We calculated the volume per atom, density and Debye temperature of 13 crystals that contain vanadium with PET-MAD-S 1.6, using UPET 0.3.1, and collected the results in the table below.

| crystal | structure | volume per atom (Å³) | density (g/cm³) | elastic Debye temperature (K) |
|---|---|---|---|---|
| VMoN2 | Imm2 | 9.327 | 7.79 | 758.7 |
| Ti2VMoN4 | Cm | 9.449 | 6.56 | 732.0 |
| Ti3VC4 | I4/mmm | 9.940 | 5.07 | 883.3 |
| TaVCN | P4/mmm | 9.979 | 10.73 | 537.4 |
| TaNb3VN5 | R3m | 10.383 | 9.29 | 468.8 |
| ThVB4 | Cmmm | 10.754 | 8.40 | 648.0 |
| Hf2NbVN4 | P-1 | 10.848 | 10.66 | 530.0 |
| VCdAsO6 | P-1 | 11.972 | 5.15 | 425.3 |
| Ti2NbVSi8 | C222 | 13.656 | 4.70 | 715.1 |
| ZrTi2VSi8 | Amm2 | 14.415 | 4.44 | 632.4 |
| V3W5 | Im-3m | 14.990 | 14.84 | 339.0 |
| Nb2VSn | Ama2 | 17.497 | 8.43 | 313.8 |
| Nb5VSn2 | P-4m2 | 18.140 | 8.62 | 314.4 |

A higher Debye temperature was, as a rule, accompanied by a smaller volume per atom. One deviation concerned Ti2NbVSi8 and TaNb3VN5. Although Ti2NbVSi8 had the higher Debye temperature, with 715.1 K against 468.8 K, its volume per atom (13.656 Å³) was larger than that of TaNb3VN5 (10.383 Å³). Of the crystals listed, Ti3VC4 had the highest Debye temperature (883.3 K) and Nb2VSn the lowest (313.8 K).